A table of lattice parameter a and density of states near the Fermi level for crystals of space group P-6m2

Using Quantum ESPRESSO with WC, we calculated the lattice parameter a and density of states near the Fermi level of 8 crystals of space group P-6m2. The results are tabulated here. The formula alone determines the mean atomic mass listed in the table.

```
crystal,a (Å),DOS within 0.2 eV of the Fermi level (states/eV per atom),mean atomic mass (u)
Li2TaZnO4,3.4660,0.1,40.53
AlCo2Cu,2.5773,1.2,52.10
Co2CuAg,2.5856,1.0,72.32
Ag3Sn,3.0355,0.3,110.58
TaNbCN,2.9849,0.5,74.97
PtRu7,2.7080,0.9,112.82
RhRu7,2.6985,0.8,101.30
AlCo2Ag,2.6752,1.2,63.18
```

- Crystals with a larger lattice parameter a tend to have a lower density of states near the Fermi level.
- An exception is PtRu7, whose lattice parameter a of 2.7080 Å exceeds that of RhRu7 (2.6985 Å), yet whose density of states near the Fermi level (0.9 states/eV per atom) is higher than that of RhRu7 (0.8 states/eV per atom).
- On average, density of states near the Fermi level is 1.1 states/eV per atom for the 3 crystals that contain cobalt and 0.5 states/eV per atom for the rest.